### Mean nearest-neighbour distance and density of states near the Fermi level for a set of films with (11-20) faces

The table below lists the calculated mean nearest-neighbour distance and density of states near the Fermi level of 9 films with (11-20) faces. All values were obtained with PBE in Quantum ESPRESSO.

| crystal | crystal structure | film | mean nearest-neighbour distance (Å) | DOS within 0.2 eV of the Fermi level (states/eV per atom) |
|---|---|---|---|---|
| RuMo(11-20) | WC type | 5.5 Å | 2.5916 | 1.18 |
| MnCoPb(11-20) | P6_3/mmc | 9.0 Å | 2.5677 | 1.03 |
| Fe2TeSe(11-20) | P-6m2 | 8.0 Å | 2.5231 | 1.33 |
| NiPd(11-20) | WC type | 8.1 Å | 2.4738 | 1.67 |
| Zr2CS(11-20) | P6_3/mmc | 5.1 Å | 2.3325 | 0.46 |
| Ca6Mg4N5(11-20) | – | 9 Å, Mg at the surface | 2.1611 | 0.38 |
| TaNbC2(11-20) | P-6m2 | 9.3 Å | 2.1599 | 0.66 |
| NaTiO2(11-20) | R-3m | 9.0 Å | 2.0595 | 0.32 |
| NbSiC2(11-20) | R3m | 8.0 Å | 1.9108 | 0.29 |

There is a general tendency for the density of states near the Fermi level to be higher in crystals whose mean nearest-neighbour distance is larger. An exception is found in RuMo(11-20) and NiPd(11-20). The mean nearest-neighbour distance is 2.5916 Å for RuMo(11-20) and 2.4738 Å for NiPd(11-20), so RuMo(11-20) has the larger mean nearest-neighbour distance, while its density of states near the Fermi level, 1.18 states/eV per atom, is lower than that of NiPd(11-20), 1.67 states/eV per atom. At the upper end of the mean nearest-neighbour distance column stands RuMo(11-20) with 2.5916 Å. At the lower end stands NbSiC2(11-20) with 1.9108 Å.